For 14 crystals that contain titanium, the table gives shear modulus, mean nearest-neighbour distance and Poisson's ratio as calculated with PET-OMAD-S in UPET.

```
crystal	structure	shear modulus (GPa)	mean nearest-neighbour distance (Å)	Poisson's ratio
TiGe	P6_3/mmc	18.5	2.4919	0.4029
Ti3VSi2Ge2	Pmmm	31.1	2.5645	0.3915
Ti3Sb	Pm-3n	36.0	2.6518	0.3533
TiAl2Ag	P4/mmm	52.0	2.7900	0.2887
TiTa2W3	P2/m	54.5	2.7399	0.3836
TiTa2NbSi4	Pmm2	67.7	2.6149	0.3206
ZrHfTi2Si2Ge2	Pm	80.5	2.5603	0.2519
HfTi3Si2Ge2	Pm	81.7	2.5327	0.2516
TiPd3	Cu3Au type	96.7	2.7344	0.2811
TiO2	P2_1/c	99.8	1.9102	0.2855
ZrHfTi2MoN5	Cm	117.1	2.1208	0.3044
HfTi2V3N6	C2/m	145.8	2.0475	0.2754
Ti3NbN4	Cmmm	148.0	2.1055	0.2658
Ti3C2N	Immm	171.3	2.1245	0.2291
```

At 171.3 GPa, the shear modulus of Ti3C2N is the highest in the table. At 18.5 GPa, that of TiGe is the lowest. Crystals with a higher Poisson's ratio mostly have a lower shear modulus. Exceptions exist. For ZrHfTi2MoN5, the Poisson's ratio is 0.3044 and the shear modulus 117.1 GPa, for ZrHfTi2Si2Ge2 they are 0.2519 and 80.5 GPa, so the Poisson's ratio of ZrHfTi2MoN5 is higher while its shear modulus is higher. HfTi2V3N6 and HfTi3Si2Ge2 also run against the tendency, since the Poisson's ratio is higher for HfTi2V3N6 (0.2754 against 0.2516) but the shear modulus of HfTi2V3N6 (145.8 GPa) is higher than that of HfTi3Si2Ge2 (81.7 GPa). The 4 crystals that contain nitrogen have a mean shear modulus of 145.6 GPa, the others one of 61.9 GPa.